The table below gives the formation energy, density, volume per atom and density of states near the Fermi level of 9 crystals that contain carbon, all calculated with r2SCAN in VASP.

```
crystal     structure  formation energy (eV/atom)  density (g/cm³)  volume per atom (Å³)  DOS within 0.2 eV of the Fermi level (states/eV per atom)
Hf3Cr3C4         P3m1                       −0.42            9.509                12.914                                                      0.196
RuWCN            P3m1                        0.08           12.651                10.203                                                      0.451
Ge3Sn2C3         P3m1                        0.68            6.021                16.939                                                      0.112
TaWSiC           Pmm2                       −0.03           12.363                13.595                                                      0.393
Si3Ge2PbC2       Amm2                        0.50            5.576                17.152                                                      0.225
NaPt3C         P6/mmm                       −0.01           14.044                14.667                                                      0.197
AlW2C            R-3m                        0.05           12.795                13.194                                                      0.612
SnC              R-3m                        0.78            6.506                16.681                                                      0.086
Ge5C            I-4m2                        0.40            5.499                18.881                                                      0.064
```

No crystal in the table exceeds the density of states near the Fermi level of AlW2C, which is 0.612 states/eV per atom, and none falls below that of Ge5C, which is 0.064 states/eV per atom. A higher density generally goes with a higher density of states near the Fermi level in this table, with some exceptions. The tendency does not hold for Hf3Cr3C4 and Si3Ge2PbC2. With a density of 9.509 g/cm³, Hf3Cr3C4 exceeds Si3Ge2PbC2 (5.576 g/cm³), while its density of states near the Fermi level of 0.196 states/eV per atom is lower than the 0.225 states/eV per atom of Si3Ge2PbC2. Another exception concerns NaPt3C and RuWCN. Of the two, NaPt3C has the higher density, 14.044 g/cm³ as opposed to 12.651 g/cm³, whereas its density of states near the Fermi level is lower: 0.197 states/eV per atom for NaPt3C and 0.451 states/eV per atom for RuWCN. Averaged over the 3 crystals that contain tungsten, the density of states near the Fermi level is 0.485 states/eV per atom. The remaining crystals average 0.147 states/eV per atom.